### Results for crystals with the rock-salt structure: band gap and lattice parameter a

Below are 11 crystals with the rock-salt structure with their band gap and lattice parameter a, each calculated with PBE+D3 using CP2K 2026.2.

```
crystal  band gap (eV)  a (Å)
AsTe               0.0  5.920
LaN                0.0  5.291
LaAs               0.0  6.154
AgF                0.0  5.006
ZnO                0.8  4.316
BaTe               1.5  7.008
LiI                4.3  5.961
LiBr               5.0  5.432
CsF                5.2  6.122
KF                 6.1  5.395
LiF                9.2  4.005
```

The table places BaTe at the top in lattice parameter a with 7.008 Å and LiF at the bottom with 4.005 Å. The lattice parameter a and the band gap show no clear relation in this table.